**Calculated band gap, volume per atom and density for crystals of space group P2_1/c that contain phosphorus**

Using VASP with PBE, the band gap, volume per atom and density were calculated for 8 crystals of space group P2_1/c that contain phosphorus. The table below shows what came out. The mean atomic mass is given for reference. It follows from the formula and is not something the calculations produce.

| crystal | band gap (eV) | mean atomic mass (u) | volume per atom (Å³) | density (g/cm³) |
|---|---|---|---|---|
| CoAgP4 | 0.00 | 48 | 15.2 | 5.28 |
| HgP2 | 0.00 | 88 | 24.0 | 6.05 |
| AgP2 | 0.62 | 57 | 19.3 | 4.88 |
| RuP4 | 0.74 | 45 | 15.6 | 4.78 |
| SiPSe3 | 1.33 | 59 | 27.0 | 3.65 |
| PbPSe3 | 1.67 | 95 | 27.4 | 5.75 |
| BaPSe3 | 2.15 | 81 | 30.1 | 4.47 |
| Mg3P2O8 | 5.13 | 20 | 12.6 | 2.66 |

As a rule, crystals with a larger band gap have a lower density, though the rule does not hold in every case. One exception is given by PbPSe3 and AgP2, with values of band gap of 1.67 eV and 0.62 eV and values of density of 5.75 g/cm³ and 4.88 g/cm³. Here the crystal with the larger band gap, PbPSe3, has the higher density.

Measured band gaps are usually larger than those calculated with PBE.